**Entropy at 298 K, transverse speed of sound, volume per atom and shear modulus calculated for crystals of space group Fm-3m that contain fluorine**

Using UPET 0.3.1 with PET-OMAD-S, we computed the entropy at 298 K, transverse speed of sound, volume per atom and shear modulus of 6 crystals of space group Fm-3m that contain fluorine. The results are listed in the table.

```
crystal    entropy at 298 K (J/(K·mol of atoms))  transverse speed of sound (km/s)  volume per atom (Å³)  shear modulus (GPa)
Cs2NaYF6                                   35.89                              2.07                 18.29                   19
Cs2NaInF6                                  34.26                              2.03                 17.51                   20
Cs2NaScF6                                  32.26                              2.17                 17.01                   21
Rb2NaRhF6                                  31.23                              2.26                 15.28                   23
K2MgZnF6                                   27.68                              3.33                 13.02                   40
RbKMg2F6                                   25.42                              3.52                 13.07                   45
```

I found that a larger volume per atom usually went together with a lower shear modulus. An exception to this was RbKMg2F6: its volume per atom (13.07 Å³) was larger than that of K2MgZnF6 (13.02 Å³), but its shear modulus (45 GPa) was higher than that of K2MgZnF6 (40 GPa). For the 3 crystals that contain caesium, the mean volume per atom came to 17.60 Å³, compared with 13.79 Å³ for all the others.